**Computed electron affinity, minimum direct gap and ionisation energy of sheets that contain selenium**

Here are electron affinity, minimum direct gap and ionisation energy for 15 sheets that contain selenium. The calculations used r2SCAN and were carried out in VASP. The input structures had been relaxed with PBE+D3(BJ).

| crystal | form | electron affinity (eV) | minimum direct gap (eV) | ionisation energy (eV) |
|---|---|---|---|---|
| WSe2 | 4 layers | 3.848 | 1.711 | 4.99 |
| MoSe2 | turned 180°, Se over Mo | 4.017 | 1.623 | 5.25 |
| InSe | turned 180°, Se over a hollow | 4.497 | 1.428 | 5.88 |
| HfSe2 | 2 layers | 5.033 | 1.747 | 5.78 |
| Pt5Se8S2 | 2 layers | 4.694 | 0.502 | 5.14 |
| Hf3Se2S4 | single layer | 5.008 | 1.328 | 6.17 |
| SnSe2 | 4 layers | 5.315 | 1.163 | 6.17 |
| Bi2Te2Se | parallel, Te over Bi | 4.425 | 0.897 | 5.30 |
| W5Se4S6 | single layer | 3.645 | 1.940 | 5.58 |
| ZrSe2 | single layer | 5.174 | 1.402 | 5.86 |
| As2Se3 | 2 layers | 4.386 | 0.962 | 5.30 |
| Sb2Se3 | 4 layers | 4.198 | 1.052 | 5.14 |
| GaSe | turned 180°, Se over Ga | 3.781 | 2.003 | 5.75 |
| SnSeS | 3 layers | 5.279 | 1.303 | 6.46 |
| Bi2Se3 | single layer | 4.927 | 1.575 | 6.20 |

The ionisation energy ranges from 4.99 eV for WSe2 to 6.46 eV for SnSeS. Where the ionisation energy is higher, the electron affinity is usually larger too. GaSe and Pt5Se8S2 are one exception to this. The ionisation energy of GaSe is higher (5.75 eV against 5.14 eV). Its electron affinity is smaller (3.781 eV against 4.694 eV). Compare HfSe2 with GaSe. Their ionisation energies nearly match, at 5.78 eV and 5.75 eV. Their electron affinities do not, at 5.033 eV and 3.781 eV.